# Computed values: c-axis Drude plasma energy, mean nearest-neighbour distance, maximum zone-centre phonon frequency without LO shift and basal-plane phonon-limited resistivity at 300 K of crystals of space group R-3m

Below you will find 8 crystals of space group R-3m. Their c-axis Drude plasma energy, mean nearest-neighbour distance, maximum zone-centre phonon frequency without LO shift and basal-plane phonon-limited resistivity at 300 K were calculated with PBEsol, and the unnamed code was the program used.

```
crystal   c-axis Drude plasma energy (eV)  mean nearest-neighbour distance (Å)  max. phonon at Γ, no LO shift (cm⁻¹)  basal-plane phonon-limited resistivity at 300 K (μΩ cm)
TaAlC2                               4.68                                 2.17                                 745.0                                                       17
Ti2CN                                6.21                                 2.12                                 712.8                                                       12
Hf2CN                                6.75                                 2.27                                 661.0                                                       10
Ti2C                                 2.92                                 2.10                                 655.5                                                       20
Zr2CN                                6.46                                 2.30                                 632.3                                                       12
LuZrN2                               6.43                                 2.29                                 565.7                                                       12
Hf2Al3Pd                             4.05                                 2.72                                 475.2                                                       44
RuMo                                 7.57                                 2.73                                 161.2                                                       14
```

Next, compare c-axis Drude plasma energy and basal-plane phonon-limited resistivity at 300 K. In this table, a higher c-axis Drude plasma energy usually goes along with a lower basal-plane phonon-limited resistivity at 300 K. Not every pair follows it. Compare RuMo and Ti2CN: the c-axis Drude plasma energy of RuMo is 7.57 eV, that of Ti2CN is 6.21 eV, but for the basal-plane phonon-limited resistivity at 300 K we find 14 μΩ cm for RuMo and 12 μΩ cm for Ti2CN, so the basal-plane phonon-limited resistivity at 300 K of RuMo is higher. Consider the series Ti2CN 6.21 eV, Zr2CN 6.46 eV, Hf2CN 6.75 eV. From one crystal to the next, a single element is replaced by the one below it in the same group, and each time the c-axis Drude plasma energy increases. The highest c-axis Drude plasma energy belongs to RuMo, at 7.57 eV. At the other end sits Ti2C, whose c-axis Drude plasma energy of 2.92 eV is the lowest in the table.